## Substitution energy, density of states near the Fermi level and distance to the site's neighbours of point defects in crystals that contain palladium

Table of substitution energy, density of states near the Fermi level and distance to the site's neighbours, calculated with PBEsol in the unnamed plane-wave code, covering 11 point defects in crystals that contain palladium.

```
crystal     crystal structure                      defect  substitution energy (eV)  DOS within 0.4 eV of the Fermi level (states/eV per atom)  mean distance to neighbours (Å)
FeNi4Pd2Pt               P4mm  Al-doped, cell of 32 atoms                     −1.81                                                       1.11                           2.5936
Pd                        fcc   V-doped, cell of 27 atoms                     −1.79                                                       1.48                           2.6909
TiPd3                P6_3/mmc  Hf-doped, cell of 48 atoms                     −0.73                                                       0.47                           2.7689
AuPdSn8                  C222  In-doped, cell of 30 atoms                      0.02                                                       0.40                           2.9367
PdTe2               CdI2 type  Se-doped, cell of 54 atoms                      0.12                                                       0.47                           2.5904
CaPd5Se                P4/mmm  In-doped, cell of 28 atoms                      0.14                                                       0.36                           2.8340
PdPt3Si4                   Pm  Ge-doped, cell of 32 atoms                      0.45                                                       0.25                           2.6427
Au2PdSn3                 R-3c  Ni-doped, cell of 24 atoms                      0.71                                                       0.39                           2.6977
PdPt3Si3Ge                 Pm  As-doped, cell of 32 atoms                      1.02                                                       0.27                           2.6972
ZrTiPd2Si4                 Pm  Bi-doped, cell of 32 atoms                      1.95                                                       0.39                           2.7916
Co3PdSi4                   R3  Ga-doped, cell of 32 atoms                      3.26                                                       0.39                           2.6420
```

On the whole, crystals with a higher substitution energy have a lower density of states near the Fermi level, though not without exception. The trend fails for Ga-doped Co3PdSi4 and Ge-doped PdPt3Si4. Although the substitution energy of Ga-doped Co3PdSi4 is higher (3.26 eV, against 0.45 eV), its density of states near the Fermi level is higher, at 0.39 states/eV per atom against 0.25 states/eV per atom. A further case: substitution energy is 0.71 eV for Ni-doped Au2PdSn3 and 0.14 eV for In-doped CaPd5Se, so Ni-doped Au2PdSn3 has the higher substitution energy. Even so, the density of states near the Fermi level of Ni-doped Au2PdSn3 (0.39 states/eV per atom) is higher than that of In-doped CaPd5Se (0.36 states/eV per atom). Note on defects: neutral, and energies for atoms swapped with the pure elements.